The data set covers 8 crystals that contain titanium. Their minimum direct gaps are computed values, from PBE calculations run in GPAW. Structures were taken as relaxed with LDA prior to the calculations reported here. Mean atomic mass depends only on the formula, so it is listed as given rather than computed.

| crystal | structure | mean atomic mass (u) | minimum direct gap (eV) |
|---|---|---|---|
| TiO2 | C2/m | 27 | 3.127 |
| TiBr2O | P4/mmm | 56 | 0.685 |
| Mg2TiSn3O10 | Cm | 38 | 2.975 |
| BaSrZrTiO6 | Pmmm | 46 | 2.522 |
| BaSrTi2O6 | P4/mmm | 42 | 1.994 |
| ZrHf2TiO8 | P-42m | 52 | 3.525 |
| Li2TiMoO6 | R-3 | 25 | 1.922 |
| Sr2ZrTiO6 | P4/mmm | 41 | 2.595 |

ZrHf2TiO8 has the largest minimum direct gap of all entries, at 3.525 eV. At the other end is TiBr2O, with 0.685 eV. There is no discernible trend connecting mean atomic mass with minimum direct gap in this set.